# Table of density and mean nearest-neighbour distance for crystals that contain niobium

For 15 crystals that contain niobium, the table gives the density and mean nearest-neighbour distance. The values come from calculations with PET-OMat-S, carried out in UPET. No calculation enters the mean atomic mass. It is derived from the formula of each crystal.

```json
[
  {"crystal": "Ti3NbC4", "structure": "P-43m", "density (g/cm³)": 4.354, "mean atomic mass (u)": 35.57, "mean nearest-neighbour distance (Å)": 2.0637},
  {"crystal": "LiNbO3", "structure": "R-3c", "density (g/cm³)": 4.438, "mean atomic mass (u)": 29.57, "mean nearest-neighbour distance (Å)": 1.9836},
  {"crystal": "NbVSi2", "structure": "Cmmm", "density (g/cm³)": 5.695, "mean atomic mass (u)": 50.00, "mean nearest-neighbour distance (Å)": 2.4998},
  {"crystal": "NbAl", "structure": "Cmme", "density (g/cm³)": 5.784, "mean atomic mass (u)": 59.94, "mean nearest-neighbour distance (Å)": 2.7460},
  {"crystal": "NbSbTe8", "structure": "P422", "density (g/cm³)": 6.069, "mean atomic mass (u)": 123.55, "mean nearest-neighbour distance (Å)": 2.9407},
  {"crystal": "Nb4Ni3P8", "structure": "P-4m2", "density (g/cm³)": 6.236, "mean atomic mass (u)": 53.03, "mean nearest-neighbour distance (Å)": 2.3933},
  {"crystal": "TiNbC2", "structure": "P4/nmm", "density (g/cm³)": 6.301, "mean atomic mass (u)": 41.20, "mean nearest-neighbour distance (Å)": 2.1580},
  {"crystal": "Nb4C3", "structure": "R-3m", "density (g/cm³)": 7.601, "mean atomic mass (u)": 58.24, "mean nearest-neighbour distance (Å)": 2.2094},
  {"crystal": "NbV5CoRh", "structure": "Pmm2", "density (g/cm³)": 7.669, "mean atomic mass (u)": 63.68, "mean nearest-neighbour distance (Å)": 2.4333},
  {"crystal": "NbCo2", "structure": "P6_3/mmc", "density (g/cm³)": 9.210, "mean atomic mass (u)": 70.26, "mean nearest-neighbour distance (Å)": 2.4988},
  {"crystal": "TaNb5N6", "structure": "P-62m", "density (g/cm³)": 9.261, "mean atomic mass (u)": 60.79, "mean nearest-neighbour distance (Å)": 2.2170},
  {"crystal": "NbMo2", "structure": "P-3m1", "density (g/cm³)": 9.540, "mean atomic mass (u)": 94.94, "mean nearest-neighbour distance (Å)": 2.7689},
  {"crystal": "TaNbGe2BiSb", "structure": "Imm2", "density (g/cm³)": 10.306, "mean atomic mass (u)": 124.98, "mean nearest-neighbour distance (Å)": 2.7989},
  {"crystal": "Ta3NbN4", "structure": "Pmm2", "density (g/cm³)": 13.056, "mean atomic mass (u)": 86.47, "mean nearest-neighbour distance (Å)": 2.2327},
  {"crystal": "NbW7", "structure": "P-4m2", "density (g/cm³)": 17.174, "mean atomic mass (u)": 172.47, "mean nearest-neighbour distance (Å)": 2.6226}
]
```

The mean nearest-neighbour distance broadly follows the mean atomic mass. TaNb5N6 and NbVSi2 form an exception. The mean atomic mass of TaNb5N6 (60.79 u) is higher than that of NbVSi2 (50.00 u). Even so, the mean nearest-neighbour distance of TaNb5N6 (2.2170 Å) is smaller than that of NbVSi2 (2.4998 Å). The mean nearest-neighbour distance ranges from 1.9836 Å for LiNbO3 to 2.9407 Å for NbSbTe8.